Listed here are 17 crystals that contain nitrogen with their transverse speed of sound and elastic constant C12, calculated with SevenNet-l3i5+D3(BJ) in SevenNet 0.13.0. The mean atomic mass needs no calculation. It follows from the formula.

| crystal | structure | transverse speed of sound (km/s) | mean atomic mass (u) | C12 (GPa) |
|---|---|---|---|---|
| ZrSi5N8 | R-3m | 6.221 | 25 | 163.75 |
| AlIn2N3 | P3m1 | 3.147 | 50 | 102.23 |
| Ga3In2N5 | R3m | 3.211 | 51 | 105.79 |
| Sc4InN5 | R-3m | 4.812 | 36 | 116.28 |
| Sc4AlN5 | I4/mmm | 5.896 | 28 | 118.51 |
| ScGaIn4N6 | P3 | 2.843 | 55 | 114.40 |
| Sc5Al3N8 | R-3m | 5.244 | 26 | 147.19 |
| ZnGeN2 | R3m | 3.503 | 42 | 133.41 |
| RbGaH8N4 | P4/n | 1.911 | 16 | 4.86 |
| InN | zinc blende | 2.599 | 64 | 112.15 |
| Si5PbN8 | R-3m | 5.329 | 33 | 154.18 |
| YGaIn4N6 | P3 | 2.728 | 58 | 114.56 |
| Sc4AlN5 | R-3m | 5.422 | 28 | 141.89 |
| GaInN2 | P3m1 | 3.129 | 53 | 111.69 |
| InBN2 | P-4m2 | 3.954 | 38 | 34.42 |
| GaIn4N5 | I-4 | 2.820 | 60 | 101.70 |
| Ga2InN3 | P6_3mc | 3.354 | 49 | 117.29 |

Crystals with a higher elastic constant C12 mostly have a higher transverse speed of sound as well. The tendency does not hold for YGaIn4N6 and InBN2. Although the elastic constant C12 of YGaIn4N6 is higher (114.56 GPa against 34.42 GPa), its transverse speed of sound is lower (2.728 km/s against 3.954 km/s). Sc4InN5 and YGaIn4N6 are close in elastic constant C12 (116.28 GPa, 114.56 GPa) but not in transverse speed of sound (4.812 km/s, 2.728 km/s). The elastic constant C12 ranges from 4.86 GPa for RbGaH8N4 to 163.75 GPa for ZrSi5N8.